The table lists the heat capacity at 300 K and mean nearest-neighbour distance of 12 crystals that contain oxygen. All values were calculated with PBEsol in Quantum ESPRESSO 7.5.

```
crystal                   isobaric heat capacity at 300 K (J/(K·mol of atoms))  mean nearest-neighbour distance (Å)
Sc2Si2O7 (C2/m)                                                             17                                1.713
SiO2 (Pa-3)                                                                 15                                1.820
IrO2 (rutile)                                                               18                                1.956
ZnO (wurtzite)                                                              20                                1.970
ZnCdO2 (P-4m2)                                                              21                                2.033
Zn2SO (P-4m2)                                                               22                                2.087
SnO2 (Pa-3)                                                                 19                                2.088
TaO (Pm-3m)                                                                 20                                2.096
RbO (Immm)                                                                  23                                2.140
KTaO3 (cubic perovskite)                                                    20                                2.159
MgCdO2 (P4/mmm)                                                             22                                2.263
Ba3PbO (Pm-3m)                                                              25                                2.940
```

Of all entries, Ba3PbO shows the highest heat capacity at 300 K (25 J/(K·mol of atoms)). The lowest heat capacity at 300 K belongs to SiO2 (15 J/(K·mol of atoms)). Sorting by mean nearest-neighbour distance roughly sorts by heat capacity at 300 K in the same direction. The match is not exact. KTaO3 has a larger mean nearest-neighbour distance than Zn2SO, at 2.159 Å against 2.087 Å. Yet its heat capacity at 300 K is lower, at 20 J/(K·mol of atoms) against 22 J/(K·mol of atoms).